This table covers Young's modulus, lattice parameter a and entropy at 298 K for 11 crystals of space group Pm-3m that contain tellurium. The numbers come from calculations. They were run in VASP with PBEsol.

```
crystal   Young's modulus (GPa)   a (Å)  entropy at 298 K (J/(K·mol of atoms))
K8TeSe3                   21.09  7.7400                                     45
BaSr3Te4                  51.27  6.7090                                     47
Sr4TeS3                   74.01  6.1656                                     38
Ca4TeS3                   87.46  5.8350                                     33
CaPb3Te4                  61.98  6.4185                                     51
K8Te3Se                   19.02  7.9800                                     47
Ba4TeS3                   58.83  6.5130                                     44
Sr4Te3Se                  57.59  6.5244                                     45
LaPb3Te4                  30.10  6.4657                                     54
SrPb3Te4                  58.23  6.4920                                     53
Ca4TeSe3                  77.45  5.9952                                     37
```

Ca4TeS3 has the highest Young's modulus in the table, at 87.46 GPa. K8Te3Se has the lowest, at 19.02 GPa. There is an inverse trend here. Where the lattice parameter a is larger, the Young's modulus is mostly lower.

An exception is Ba4TeS3 compared with LaPb3Te4. Its lattice parameter a is larger: 6.5130 Å versus 6.4657 Å. Its Young's modulus is higher: 58.83 GPa versus 30.10 GPa. Consider Ca4TeS3 87.46 GPa, Sr4TeS3 74.01 GPa, Ba4TeS3 58.83 GPa. One element is replaced by the next in its group. The Young's modulus goes down each time.